## Calculated mean nearest-neighbour distance and surface energy of films with (100) faces that contain oxygen

I ran rigid-ion Morse calculations in LAMMPS 22 Jul 2025 for 11 films with (100) faces that contain oxygen, and the table gives the resulting mean nearest-neighbour distance and surface energy.

| crystal | crystal structure | film | mean nearest-neighbour distance (Å) | surface energy (J/m²) |
|---|---|---|---|---|
| MgZn4O5(100) | C2/m | 13.0 Å | 2.0003 | 2.73 |
| GeSnO4(100) | Cmmm | 9.7 Å | 1.8861 | 2.15 |
| GeO2(100) | rutile | 4.5 Å | 1.7636 | 2.05 |
| MgZnO2(100) | Pmmn | 7.5 Å | 2.0330 | 1.98 |
| MgZn2O3(100) | C2/m | 8.9 Å | 2.0328 | 1.96 |
| TiSiO4(100) | Cmmm | 6.2 Å | 1.7431 | 1.76 |
| SrSnO3(100) | Pnma | 8.7 Å | 2.0976 | 1.71 |
| Al2O3(100) | C2/m | 5.8 Å | 1.7492 | 1.70 |
| MgZn5O6(100) | C2 | 14.5 Å | 1.9424 | 1.28 |
| Ba2ZrO4(100) | I4/mmm | 10.4 Å | 2.2638 | 1.20 |
| Li2SnO3(100) | Cmc2_1 | 10.1 Å | 1.9156 | 0.70 |

The mean nearest-neighbour distance ranges from 1.7431 Å for TiSiO4(100) to 2.2638 Å for Ba2ZrO4(100). Within this table, knowing the mean nearest-neighbour distance of a crystal tells one little about its surface energy.